Computed maximum gap near the Fermi level and maximum atomic spin moment across point defects in crystals that contain selenium

Here are 6 point defects in crystals that contain selenium with their maximum gap near the Fermi level and maximum atomic spin moment, all calculated with HSE06@PBE in GPAW 26.7.0. These values use structures that I first relax with PBEsol.

| crystal | crystal structure | defect | max. gap near the Fermi level (eV) | max. spin moment of an atom (μB) |
|---|---|---|---|---|
| PbPSe3 | P2_1/c | I-doped, cell of 40 atoms | 0.929 | 0.16 |
| W2MoSe3S3 | – | Br-doped, sheet, cell of 27 atoms | 1.260 | 0.33 |
| SiSeS | P1 | 12.5% P | 1.596 | 0.26 |
| CdSeO3 | Pnma | 8.33% N | 2.202 | 0.24 |
| CdSe2 | Pa-3 | I-doped, cell of 24 atoms | 0.909 | 0.26 |
| In4Se3S | – | 6.25% Cd, sheet | 1.498 | 0.09 |

The maximum gap near the Fermi level is largest for CdSeO3 with 8.33% N, at 2.202 eV, and smallest for I-doped CdSe2, at 0.909 eV. Sorting by maximum atomic spin moment does not bring the maximum gap near the Fermi level into any clear order in this set.